### Density, mean nearest-neighbour distance and formation energy, crystals of three elements

Table lists 10 crystals of three elements with density, mean nearest-neighbour distance and formation energy, calculated with PBEsol in VASP 6.6.1.

\begin{tabular}{lrrrr}
\hline
crystal & structure & density (g/cm³) & mean nearest-neighbour distance (Å) & formation energy (eV/atom) \\
\hline
Al3Ag6Au5 & P3m1 & 12.295 & 2.7651 & -0.085 \\
Ti2Al5Mo & P4/mmm & 4.423 & 2.7378 & -0.331 \\
Si2Sn3Pb3 & P3m1 & 6.551 & 2.6950 & 0.284 \\
Al3GaIr4 & Im-3m & 14.165 & 2.5964 & -0.802 \\
Cd2SeS & Cm & 5.265 & 2.5570 & -0.584 \\
TaSi4Ge5 & Cm & 4.923 & 2.4030 & 0.309 \\
Ga5SbP6 & P3m1 & 4.234 & 2.3738 & -0.215 \\
ScSiO & R-3m & 3.423 & 2.1898 & -2.146 \\
NbVO5 & P2/m & 3.419 & 1.7744 & -2.480 \\
Nb3B3N8 & P-6 & 4.550 & 1.6802 & -0.630 \\
\hline
\end{tabular}

In most rows a higher density goes with a larger mean nearest-neighbour distance. Counterexample: density of Cd2SeS is higher than that of Ti2Al5Mo (5.265 g/cm³, 4.423 g/cm³), yet the mean nearest-neighbour distance of Cd2SeS is smaller (2.5570 Å, 2.7378 Å). Range of mean nearest-neighbour distance: from 1.6802 Å for Nb3B3N8 to 2.7651 Å for Al3Ag6Au5.